The following table gives calculated values of the shear modulus, Poisson's ratio and mean nearest-neighbour distance for 7 crystals that contain tin. All calculations were carried out with rVV10 in the unnamed code.

| crystal | shear modulus (GPa) | Poisson's ratio | mean nearest-neighbour distance (Å) |
|---|---|---|---|
| PtSnSe2S2 (P3m1) | 22.1 | 0.2844 | 2.5916 |
| TiSn2Te2S4 (C2/m) | 15.6 | 0.2694 | 2.6065 |
| Sn3TeSe8 (R-3m) | 14.7 | 0.2924 | 2.7932 |
| SnPb3Se4 (C2/m) | 13.7 | 0.2808 | 2.8128 |
| GeSnF4 (P2_1) | 11.7 | 0.2709 | 2.0313 |
| SnI2 (R-3m) | 7.4 | 0.3113 | 3.2336 |
| SnAs2H22C16Br6F2 (P-1) | 3.9 | 0.3358 | 1.3962 |

The values of the mean nearest-neighbour distance were scattered without a clear pattern when set against the shear modulus. The largest mean nearest-neighbour distance in the table was that of SnI2, 3.2336 Å, and the smallest was that of SnAs2H22C16Br6F2, 1.3962 Å.